Calculated defect formation energy and density of states near the Fermi level of point defects in crystals that contain yttrium

This table gathers calculated values of the defect formation energy and density of states near the Fermi level for 9 point defects in crystals that contain yttrium. All of them come from r2SCAN calculations run in the unnamed code.

```
crystal    crystal structure                                              defect  defect formation energy (eV)  DOS within 0.4 eV of the Fermi level (states/eV per atom)
YSc4N5                I4/mmm                         Y vacancy, cell of 49 atoms                           9.3                                                        0.2
Y2BiO2                I4/mmm                         O vacancy, cell of 24 atoms                           6.6                                                        0.2
YWO4                    Cmmm           O vacancy (3-fold site), cell of 23 atoms                           6.1                                                        0.2
Y3Sc2InP6               P3m1     P-on-Y antisite (site 3 of 3), cell of 48 atoms                           5.3                                                        0.2
Y8C3N                   R-3m   Y vacancy (next to 2 C and 1 N), cell of 23 atoms                           3.3                                                        0.7
Y3ScCu4                Im-3m                         Y vacancy, cell of 31 atoms                           2.4                                                        0.7
Y4TeSe2                 R-3m           Y vacancy (6-fold site), cell of 27 atoms                           0.9                                                        0.6
YMg                    P-6m2  Y vacancy (next to 3 Mg and 9 Y), cell of 23 atoms                           0.9                                                        0.9
YCu                CsCl type                        Cu vacancy, cell of 31 atoms                           0.6                                                        0.7
```

The highest defect formation energy in this set belongs to the Y vacancy in YSc4N5 (9.3 eV), and the lowest defect formation energy belongs to the Cu vacancy in YCu (0.6 eV). Comparing the columns shows that a lower defect formation energy mostly accompanies a higher density of states near the Fermi level, even if the pattern has exceptions. One exception is the Y vacancy in Y8C3N compared with the Y vacancy in Y4TeSe2. Although the density of states near the Fermi level of the Y vacancy in Y8C3N is higher, at 0.7 states/eV per atom against 0.6 states/eV per atom, its defect formation energy of 3.3 eV is higher than the 0.9 eV of the Y vacancy in Y4TeSe2. All defects are treated as neutral, with energies given for atoms exchanged with the pure elements.